In this exercise we work with 11 crystals that contain gallium, whose Debye temperature, minimum optical phonon frequency, formation energy and maximum zone-centre phonon frequency without LO shift were computed at the PET-MAD-S 1.6 level in UPET 0.3.1.

```
crystal,structure,elastic Debye temperature (K),min. optical phonon at Γ (cm⁻¹),formation energy (eV/atom),"max. phonon at Γ, no LO shift (cm⁻¹)"
Ga2TeS,R-3m,235.7,15,-0.29,180
GaAg2Sn,P-6m2,117.2,39,0.12,167
GaCd2CuS4,I-42m,262.6,61,-0.76,327
Ga2CS,R-3m,530.8,64,0.19,479
LuAlGa2S6,R3,324.1,71,-1.17,367
GaSb,I-4m2,239.9,75,0.06,143
AlGa2AsN2,P3m1,451.6,78,-0.55,693
LiGa2,P6/mmm,306.1,79,-0.30,269
Ga3Pd4Si,R3,310.6,94,-0.63,318
GaInN2,P3m1,469.0,111,-0.32,660
Al4GaN5,I-4,862.2,256,-1.45,728
```

As a rule, though not without exceptions, a higher maximum zone-centre phonon frequency without LO shift goes together with a higher Debye temperature in this table. AlGa2AsN2 runs against this trend. Its maximum zone-centre phonon frequency without LO shift is higher than that of Ga2CS (693 cm⁻¹ against 479 cm⁻¹), yet its Debye temperature is lower (451.6 K against 530.8 K). The Debye temperature ranges from 117.2 K for GaAg2Sn up to 862.2 K for Al4GaN5. The 3 crystals that contain nitrogen have a mean Debye temperature of 594.3 K. The others average 290.9 K.